For this report I calculated the mean nearest-neighbour distance and work function of 8 films that contain copper with LDA, using GPAW, and the results are collected in the table.

```
crystal          crystal structure                    film  mean nearest-neighbour distance (Å)  work function (eV)
TiCu(110)                   P4/mmm                   5.6 Å                                 2.56                 4.2
Al4NiCu2Ag(110)                  –  8 Å, Ni at the surface                                 2.39                 3.9
CuO(10-10)                wurtzite                   5.4 Å                                 1.80                 6.0
Al2CuAg(110)                     –  8 Å, Ag at the surface                                 2.59                 4.6
Al4Cu2AgAu(110)                  –  8 Å, Au at the surface                                 2.58                 4.8
CuBiSeO(100)                P4/nmm                   5.8 Å                                 2.28                 4.2
CuW(001)                      Cmme                   8.0 Å                                 2.48                 5.7
Al4CuRh(100)                  I422                   5.9 Å                                 2.44                 4.5
```

I also checked whether the work function depends on the mean nearest-neighbour distance, but the values in the table show no clear link.